Calculations with PBE in VASP 6.6.1 gave the density of states near the Fermi level and degree of spin polarisation near the Fermi level of 13 crystals that contain chromium shown in the table. The column for mean atomic mass is computed from the formula alone.

```
crystal,DOS within 0.2 eV of the Fermi level (states/eV per atom),degree of spin polarisation (%),mean atomic mass (u)
MnCrBi2 (P-3m1),0.51,27.5,131.22
SrCrPbBiSe6 (F-43m),0.83,44.1,102.96
Cr2MoSn6 (C222),0.74,28.6,101.36
VCr2Te4 (C2/m),0.53,81.3,95.05
MnCrAs2 (P-3m1),0.63,11.7,64.19
CrCoGe2 (P2_1),0.72,17.0,64.05
Cr3ReSi4 (R3),0.89,14.9,56.82
Lu2VCrO6 (P4/mmm),0.32,34.1,54.89
ZrNb2Cr2N5 (Imm2),0.42,6.2,45.11
VCrS4 (Cmmm),0.60,67.7,38.53
Cr3NiC4 (Pmmm),0.58,3.1,32.84
CaCrB2O6 (R-3),0.46,100.0,20.97
MnCrB8 (P2/m),0.18,32.1,19.34
```

Degree of spin polarisation near the Fermi level ranges from 3.1 % for Cr3NiC4 to 100.0 % for CaCrB2O6. There is no evident relation between degree of spin polarisation near the Fermi level and density of states near the Fermi level among these crystals. For the 3 entries that contain vanadium, the mean degree of spin polarisation near the Fermi level is 61.0 %. It is 28.5 % for all other entries. These calculations do not show whether all of these crystals can be made. Some exist only on paper.